# Calculated density and volume per atom of crystals of two elements

In the table, 8 crystals of two elements are given with their density and volume per atom, which were obtained from RPBE calculations in VASP. The mean atomic mass is derived from the formula of each crystal rather than calculated. Densities from RPBE are usually slightly too low, since the volumes it gives are slightly larger than the measured ones.

| crystal | structure | density (g/cm³) | volume per atom (Å³) | mean atomic mass (u) |
|---|---|---|---|---|
| HfC | rock salt | 12.4 | 12.75 | 95 |
| BeAu | rock salt | 11.7 | 14.68 | 103 |
| SrBi3 | Cu3Au type | 8.7 | 33.96 | 179 |
| NbAs | I4_1md | 7.7 | 18.00 | 84 |
| PdTe2 | CdI2 type | 7.6 | 26.21 | 121 |
| InSb | I-4m2 | 6.7 | 29.27 | 118 |
| CdF2 | fluorite | 5.7 | 14.48 | 50 |
| SiC | P6_3mc | 3.1 | 10.63 | 20 |

In general, the mean atomic mass is higher where the volume per atom is larger. An exception is found for NbAs and HfC: the volume per atom of NbAs is larger (18.00 Å³ against 12.75 Å³), yet its mean atomic mass is lower (84 u against 95 u). The volume per atom of SrBi3, 33.96 Å³, is the largest value in the table. At the other end, 10.63 Å³ is obtained for SiC.